Below are 10 films with (100) faces. Their density of states near the Fermi level and surface energy were computed at the r2SCAN level with VASP.

```
crystal         crystal structure    film  DOS within 0.2 eV of the Fermi level (states/eV per atom)  surface energy (J/m²)
ThRu2Ge2(100)              I4/mmm   8.5 Å                                                      0.636                   1.95
Pt2SiGe(100)               Pmn2_1   7.3 Å                                                      0.405                   1.39
TaWMoSi6(100)                Fmm2   4.6 Å                                                      0.548                   2.21
TiTaSi4(100)                 C2/m  20.4 Å                                                      0.509                   1.60
IrW(100)                     Pmma   8.9 Å                                                      0.743                   2.81
CoIrSiGe(100)                P2_1   4.6 Å                                                      0.490                   1.31
ZrTi2N3(100)                 C2/m  19.6 Å                                                      0.373                   1.24
NiIrSi2(100)               Pmn2_1   5.2 Å                                                      0.414                   2.10
ThNi2P2(100)               P4/nmm   6.1 Å                                                      0.603                   1.29
LaCuAuGe2(100)              I-4m2  10.7 Å                                                      0.374                   1.24
```

The surface energy and the density of states near the Fermi level go roughly hand in hand here. A higher surface energy generally comes with a higher density of states near the Fermi level. An example against the trend is NiIrSi2(100) compared with ThNi2P2(100). With 2.10 J/m² against 1.29 J/m², NiIrSi2(100) has the higher surface energy. Its density of states near the Fermi level, however, is lower: 0.414 states/eV per atom against 0.603 states/eV per atom. Next, compare TaWMoSi6(100) with ThRu2Ge2(100). This comparison also goes against the tendency. The surface energy is 2.21 J/m² for TaWMoSi6(100) and 1.95 J/m² for ThRu2Ge2(100), so the surface energy of TaWMoSi6(100) is higher. The density of states near the Fermi level is 0.548 states/eV per atom for TaWMoSi6(100) and 0.636 states/eV per atom for ThRu2Ge2(100). Thus the density of states near the Fermi level of TaWMoSi6(100) is lower than that of ThRu2Ge2(100). Of all the crystals, IrW(100) has the highest density of states near the Fermi level, with 0.743 states/eV per atom. At the other end stands ZrTi2N3(100), with 0.373 states/eV per atom.